The table lists volume per atom, minimum direct gap and density for 16 crystals that contain barium, calculated with SCAN in VASP 6.6.1. The calculations do not produce the mean atomic mass. The formula determines it.

| crystal | structure | volume per atom (Å³) | minimum direct gap (eV) | density (g/cm³) | mean atomic mass (u) |
|---|---|---|---|---|---|
| Ba4Te3S | Pm-3m | 41.394 | 2.1 | 4.835 | 121 |
| BaAl2Te4 | I422 | 35.795 | 2.1 | 4.650 | 100 |
| BaCl2 | fluorite | 32.637 | 6.1 | 3.531 | 69 |
| BaClF | P4/nmm | 23.146 | 5.9 | 4.586 | 64 |
| BaH2 | fluorite | 21.308 | 2.3 | 3.620 | 46 |
| BaF2 | fluorite | 19.607 | 7.5 | 4.949 | 58 |
| Ba3In2O6 | I4/mmm | 17.312 | 1.9 | 6.432 | 67 |
| BaO2 | I4/mmm | 16.511 | 2.8 | 5.676 | 56 |
| BaHfAs2O8 | P-3m1 | 16.092 | 4.6 | 5.105 | 49 |
| Ba2TaBiO6 | C2/m | 15.695 | 2.8 | 8.047 | 76 |
| BaZrO3 | cubic perovskite | 14.898 | 3.9 | 6.165 | 55 |
| Ba2ZrHfO6 | Fm-3m | 14.570 | 3.9 | 7.298 | 64 |
| BaSrZr2O6 | Amm2 | 14.526 | 4.1 | 5.755 | 50 |
| Ba2ScTaO6 | Pmm2 | 14.045 | 2.0 | 7.053 | 60 |
| BaSrHfSnO6 | F-43m | 13.840 | 4.8 | 7.417 | 62 |
| Ba2ZrTiO6 | Fm-3m | 13.721 | 2.8 | 6.169 | 51 |

The largest volume per atom belongs to Ba4Te3S (41.394 Å³), the smallest to Ba2ZrTiO6 (13.721 Å³). A larger volume per atom mostly comes with a lower density.

Not every pair follows the rule. The volume per atom of Ba2TaBiO6 is larger than that of Ba2ZrTiO6, 15.695 Å³ against 13.721 Å³, yet its density, 8.047 g/cm³, is higher than that of Ba2ZrTiO6, 6.169 g/cm³. Heavier atoms make Ba2TaBiO6 the denser of the two. Its mean atomic mass is 76 u, compared with 51 u for Ba2ZrTiO6. This more than makes up for its larger volume per atom, since density is mean atomic mass over volume per atom. Ba4Te3S and BaH2 likewise go against the tendency. The volume per atom of Ba4Te3S is larger (41.394 Å³ against 21.308 Å³), while its density is higher (4.835 g/cm³ against 3.620 g/cm³ for BaH2). Although its atoms take up more room, Ba4Te3S is the denser crystal. The reason is mass: the mean atomic mass of Ba4Te3S is 121 u, while that of BaH2 is 46 u. Since density equals mean atomic mass divided by volume per atom, this outweighs the larger volume.